### Calculated substitution energy and maximum gap near the Fermi level of point defects in crystals that contain molybdenum

For 12 point defects in crystals that contain molybdenum, the substitution energy and maximum gap near the Fermi level were calculated with rev-vdW-DF2 using Quantum ESPRESSO 7.5. The results are given below.

| crystal | crystal structure | defect | substitution energy (eV) | max. gap near the Fermi level (eV) |
|---|---|---|---|---|
| WMo3Te4Se4 | P3m1 | S-doped, cell of 48 atoms | -1.272 | 0.2 |
| Mo2Te2SeS | P3m1 | Ta-doped, cell of 24 atoms | -0.675 | 0.2 |
| MoTeSe | P-6m2 | Sb-doped, cell of 24 atoms | 1.009 | 0.3 |
| WMoTe3S | P3m1 | Br-doped, cell of 24 atoms | 0.939 | 0.3 |
| Mo2Se3S | P3m1 | Br-doped, cell of 24 atoms | 1.012 | 0.4 |
| Mo2Te3Se | P3m1 | Br-doped, cell of 24 atoms | 0.347 | 0.5 |
| Mo4Te5S3 | Pm | Se-doped, cell of 24 atoms | 0.506 | 0.5 |
| Mo4Te5Se3 | Pm | S-doped, cell of 24 atoms | -0.370 | 0.5 |
| WMoSeS3 | R3m | Br-doped, −1.5% biaxial strain in the (0001) plane, cell of 24 atoms | 1.145 | 0.6 |
| WMoTe4 | P-6m2 | V-doped, cell of 24 atoms | -0.525 | 0.6 |
| WMoSe3S | P3m1 | Te-doped, cell of 24 atoms | 0.813 | 0.7 |
| WMo3Se8 | Pmm2 | Nb-doped, cell of 24 atoms | -0.466 | 0.7 |

Sorting by the maximum gap near the Fermi level does not bring the substitution energy into any recognizable order. Averaged over the 6 crystals that contain sulfur, the substitution energy is 0.623 eV, against -0.213 eV for the rest.